## Numerical experiment: maximum atomic spin moments of crystals of space group P-43m

In this experiment 6 crystals of space group P-43m were calculated with LDA in VASP 6.6.1, and their maximum atomic spin moments are set out below. The crystal structures had been relaxed beforehand with PBEsol. Mean atomic masses were obtained from the formulae rather than computed.

```
crystal      max. spin moment of an atom (μB)  mean atomic mass (u)
Fe4N                                      1.6                 47.48
V4Fe7RhSi4                                0.7                 50.62
Mn4Fe7RhSi4                               2.4                 51.62
Rb4CrS4                                   1.8                 58.01
Rb4MoS4                                   1.3                 62.90
Fe7RhRe4Si4                               1.3                 84.44
```

Between mean atomic mass and maximum atomic spin moment the table reveals no consistent trend.